## Defect formation energy and outward shift of the neighbours across point defects in crystals that contain selenium

The table lists the defect formation energy and outward shift of the neighbours of 7 point defects in crystals that contain selenium, calculated with rev-vdW-DF2 in VASP.

```
crystal    crystal structure                                               defect  defect formation energy (eV)  mean outward shift of neighbours (Å)
W4TeSe7                 P3m1            W vacancy (site 3 of 4), cell of 35 atoms                          4.73                                -0.001
WMoTe2Se2              P-6m2                   Te-on-W antisite, cell of 24 atoms                          4.22                                 0.150
WTeSe                  P-6m2    Te-on-W antisite (next to 6 Se), cell of 36 atoms                          3.89                                 0.221
WMoTeSe3                P3m1           Se vacancy (site 5 of 6), cell of 35 atoms                          3.34                                -0.072
NbW2MoSe8               Pmm2  Se vacancy (next to 2 Mo and 1 W), cell of 23 atoms                          3.22                                -0.036
WMoSe4                 P-6m2          Se vacancy (next to 3 Mo), cell of 23 atoms                          3.04                                -0.045
GeSnSeS                   Pm           S vacancy (next to 3 Sn), cell of 31 atoms                          2.23                                -0.301
```

The outward shift of the neighbours ranges from -0.301 Å for the S vacancy in GeSnSeS to 0.221 Å for the Te-on-W antisite in WTeSe. As a rule, though not without exception, the crystals with a higher defect formation energy also show a larger outward shift of the neighbours. The W vacancy in W4TeSe7 and the Te-on-W antisite in WTeSe run against this tendency. The defect formation energy of the W vacancy in W4TeSe7 is higher (4.73 eV against 3.89 eV), yet its outward shift of the neighbours is smaller (-0.001 Å against 0.221 Å). Each defect is taken to be neutral, and the reference for exchanged atoms is the pure elements.